**Computed minimum direct gap, ionisation energy and electron affinity of films that contain arsenic**

The table below lists the minimum direct gap, ionisation energy and electron affinity of 11 films that contain arsenic, calculated with HSE06 in VASP. Structural relaxation was carried out separately, with PBEsol, prior to these calculations.

```
crystal            crystal structure                     film  minimum direct gap (eV)  ionisation energy (eV)  electron affinity (eV)
Al4GaAs5(100)                    I-4                   13.5 Å                    1.136                   5.296                    4.20
Al3InBi3As(010)                   Cm                   11.1 Å                    1.145                   4.732                    3.96
AlGa2As3(11-20)                 P3m1                    6.0 Å                    1.181                   5.543                    4.72
CdSnAs2(110)                   I-42d                    8.6 Å                    1.378                   5.298                    4.10
Al3Sb2As(11-20)                 P3m1                   10.6 Å                    1.385                   5.401                    4.28
AlIn2SbAs2(11-20)               P3m1                    8.6 Å                    1.707                   5.329                    3.73
In5As2P3(100)                  I-4m2                    8.4 Å                    1.798                   5.469                    3.67
Al5Sb3As2(11-20)                   –  11 Å, As at the surface                    1.971                   5.652                    3.80
In3As2P(100)                    Imm2                    4.3 Å                    2.331                   5.583                    3.32
Al2AsP(11-20)                    R3m                    3.9 Å                    2.953                   6.315                    3.50
NaAsF6(001)                        –    8 Å, F at the surface                    7.718                  11.712                    3.99
```

There is a general tendency for the minimum direct gap to be larger in crystals whose ionisation energy is higher, with some departures. One departure from the trend: AlGa2As3(11-20) has a higher ionisation energy than AlIn2SbAs2(11-20) (5.543 eV versus 5.329 eV), while its minimum direct gap is smaller (1.181 eV versus 1.707 eV). The 7 crystals that contain aluminium have a mean minimum direct gap of 1.640 eV, against 3.306 eV for the others. Of the crystals listed, NaAsF6(001) has the largest minimum direct gap, at 7.718 eV, while Al4GaAs5(100) has the smallest, at 1.136 eV.